We report the product of resistivity and mean free path, basal-plane Drude plasma energy and formation energy of 13 crystals that contain molybdenum. Each value was calculated with r2SCAN, as implemented in the unnamed plane-wave code.

```
crystal	resistivity × mean free path (×10⁻¹⁶ Ω m²)	basal-plane Drude plasma energy (eV)	formation energy (eV/atom)
W3Mo2 (R-3m)	7.813	7.703	-0.0046
WMo2 (P4/mmm)	7.229	7.640	-0.0049
Ru3Mo (P-6m2)	5.613	7.388	0.0549
TaMo2 (I4/mmm)	9.300	7.189	-0.1791
NbRuMo2 (P4/mmm)	7.108	5.682	0.0429
VMoC2 (P-3m1)	7.468	4.971	-0.1547
NbAlRhMo (P4mm)	10.188	4.565	-0.3958
TiAl2Mo (I4/mmm)	10.938	4.435	-0.3703
TiMoGe (I4/mmm)	12.768	4.233	-0.4595
HfMoCN (P3m1)	16.333	4.218	-0.6983
WMoGe (P3m1)	12.751	4.213	0.4028
NbMoSiC (P3m1)	12.405	3.444	-0.2063
WMoGeC (P3m1)	15.986	3.397	0.0744
```

Values of the product of resistivity and mean free path lie between 5.613 ×10⁻¹⁶ Ω m², for Ru3Mo, and 16.333 ×10⁻¹⁶ Ω m², for HfMoCN. Where the basal-plane Drude plasma energy is higher, the product of resistivity and mean free path is usually smaller.

The trend does not hold for W3Mo2 and NbRuMo2. Although the basal-plane Drude plasma energy of W3Mo2 is higher (7.703 eV compared with 5.682 eV), its product of resistivity and mean free path is larger, at 7.813 ×10⁻¹⁶ Ω m² against 7.108 ×10⁻¹⁶ Ω m². A second exception is found for TaMo2 and VMoC2. TaMo2 has the higher basal-plane Drude plasma energy of the two (7.189 eV against 4.971 eV), yet its product of resistivity and mean free path is larger than that of VMoC2 (9.300 ×10⁻¹⁶ Ω m² against 7.468 ×10⁻¹⁶ Ω m²). Separating the 3 crystals that contain germanium from the rest gives a mean product of resistivity and mean free path of 13.835 ×10⁻¹⁶ Ω m² for this group and 9.440 ×10⁻¹⁶ Ω m² for the remainder.